Calculated mean nearest-neighbour distance and surface energy of films with (010) faces

For 16 films with (010) faces, the mean nearest-neighbour distance and surface energy given below were calculated with PBE using CP2K 2026.2.

```json
[
  {"crystal": "NbW2(010)", "crystal structure": "Fmmm", "film": "6.8 Å", "mean nearest-neighbour distance (Å)": 2.735, "surface energy (J/m²)": 3.035},
  {"crystal": "VCoSi(010)", "crystal structure": "Pnma", "film": "5.3 Å", "mean nearest-neighbour distance (Å)": 2.297, "surface energy (J/m²)": 3.006},
  {"crystal": "WMo(010)", "crystal structure": "Imma", "film": "4.4 Å", "mean nearest-neighbour distance (Å)": 2.581, "surface energy (J/m²)": 2.974},
  {"crystal": "Ta2AsP(010)", "crystal structure": "Imm2", "film": "5.1 Å", "mean nearest-neighbour distance (Å)": 2.502, "surface energy (J/m²)": 2.623},
  {"crystal": "TaNbAsP(010)", "crystal structure": "Imm2", "film": "10.2 Å", "mean nearest-neighbour distance (Å)": 2.537, "surface energy (J/m²)": 2.478},
  {"crystal": "ZrTiSi2(010)", "crystal structure": "P2_1/m", "film": "7.4 Å", "mean nearest-neighbour distance (Å)": 2.513, "surface energy (J/m²)": 1.829},
  {"crystal": "PdPtSi2(010)", "crystal structure": "Pmn2_1", "film": "11.1 Å", "mean nearest-neighbour distance (Å)": 2.435, "surface energy (J/m²)": 1.584},
  {"crystal": "Zr2HfCN2(010)", "crystal structure": "Immm", "film": "9.2 Å", "mean nearest-neighbour distance (Å)": 2.205, "surface energy (J/m²)": 1.495},
  {"crystal": "NiPdSi2(010)", "crystal structure": "P2_1/m", "film": "3.4 Å", "mean nearest-neighbour distance (Å)": 2.234, "surface energy (J/m²)": 1.477},
  {"crystal": "ZrTiO4(010)", "crystal structure": "P2/c", "film": "11.0 Å", "mean nearest-neighbour distance (Å)": 1.922, "surface energy (J/m²)": 1.425},
  {"crystal": "HfWO4(010)", "crystal structure": "Cmmm", "film": "10.5 Å", "mean nearest-neighbour distance (Å)": 1.986, "surface energy (J/m²)": 0.895},
  {"crystal": "TiO2(010)", "crystal structure": "Pbca", "film": "9.3 Å", "mean nearest-neighbour distance (Å)": 1.850, "surface energy (J/m²)": 0.794},
  {"crystal": "Nb2O5(010)", "crystal structure": "Pmmn", "film": "12.9 Å", "mean nearest-neighbour distance (Å)": 1.866, "surface energy (J/m²)": 0.586},
  {"crystal": "In3SbAsP(010)", "crystal structure": "Imm2", "film": "6.6 Å", "mean nearest-neighbour distance (Å)": 2.676, "surface energy (J/m²)": 0.453},
  {"crystal": "PbCO3(010)", "crystal structure": "Pnma", "film": "7.9 Å", "mean nearest-neighbour distance (Å)": 1.537, "surface energy (J/m²)": 0.370},
  {"crystal": "RbO(010)", "crystal structure": "Immm", "film": "11.9 Å", "mean nearest-neighbour distance (Å)": 2.171, "surface energy (J/m²)": 0.244}
]
```

NbW2(010) has the highest surface energy in the table, at 3.035 J/m², and RbO(010) the lowest, at 0.244 J/m². A higher surface energy tends to go with a larger mean nearest-neighbour distance. VCoSi(010) departs from this: its surface energy is higher than that of In3SbAsP(010) (3.006 J/m² against 0.453 J/m²), yet its mean nearest-neighbour distance is smaller (2.297 Å against 2.676 Å).